Crystals of space group I-4 that contain arsenic: shear modulus and longitudinal speed of sound

Using GPAW at the PBEsol level, the shear modulus and longitudinal speed of sound were obtained for 18 crystals of space group I-4 that contain arsenic. They are listed below.

```json
[
  {"crystal": "GaAsS4", "shear modulus (GPa)": 13.50, "longitudinal speed of sound (km/s)": 3.4},
  {"crystal": "MgHgPb2As4", "shear modulus (GPa)": 17.78, "longitudinal speed of sound (km/s)": 3.3},
  {"crystal": "MgHgSn2As4", "shear modulus (GPa)": 22.01, "longitudinal speed of sound (km/s)": 3.8},
  {"crystal": "Mg2SiSnAs4", "shear modulus (GPa)": 24.11, "longitudinal speed of sound (km/s)": 4.7},
  {"crystal": "MgCdGe2As4", "shear modulus (GPa)": 26.78, "longitudinal speed of sound (km/s)": 4.4},
  {"crystal": "ZnCdSn2As4", "shear modulus (GPa)": 27.87, "longitudinal speed of sound (km/s)": 4.1},
  {"crystal": "MgCdSi2As4", "shear modulus (GPa)": 29.70, "longitudinal speed of sound (km/s)": 4.9},
  {"crystal": "Cd2SiGeAs4", "shear modulus (GPa)": 30.82, "longitudinal speed of sound (km/s)": 4.5},
  {"crystal": "GaInCdSiAs4", "shear modulus (GPa)": 33.20, "longitudinal speed of sound (km/s)": 4.6},
  {"crystal": "Al4Sb2AsP", "shear modulus (GPa)": 34.87, "longitudinal speed of sound (km/s)": 5.4},
  {"crystal": "Zn2GeSnAs4", "shear modulus (GPa)": 35.34, "longitudinal speed of sound (km/s)": 4.5},
  {"crystal": "Ga4InAs5", "shear modulus (GPa)": 38.09, "longitudinal speed of sound (km/s)": 4.7},
  {"crystal": "BeCdGe2As4", "shear modulus (GPa)": 38.43, "longitudinal speed of sound (km/s)": 4.8},
  {"crystal": "Al4GaAs5", "shear modulus (GPa)": 39.67, "longitudinal speed of sound (km/s)": 5.6},
  {"crystal": "AlGa4As5", "shear modulus (GPa)": 41.17, "longitudinal speed of sound (km/s)": 5.1},
  {"crystal": "BeCdSi2As4", "shear modulus (GPa)": 42.57, "longitudinal speed of sound (km/s)": 5.3},
  {"crystal": "Be2SiSnAs4", "shear modulus (GPa)": 48.57, "longitudinal speed of sound (km/s)": 5.4},
  {"crystal": "Be2SiGeAs4", "shear modulus (GPa)": 55.18, "longitudinal speed of sound (km/s)": 5.8}
]
```

On the whole, the longitudinal speed of sound is higher where the shear modulus is higher. Compare Zn2GeSnAs4 with MgCdSi2As4: the shear modulus is 35.34 GPa and 29.70 GPa respectively, so Zn2GeSnAs4 has the higher shear modulus, yet its longitudinal speed of sound is lower (4.5 km/s against 4.9 km/s). Splitting the table, the 4 crystals that contain beryllium average 46.19 GPa in shear modulus, while the others average 29.64 GPa.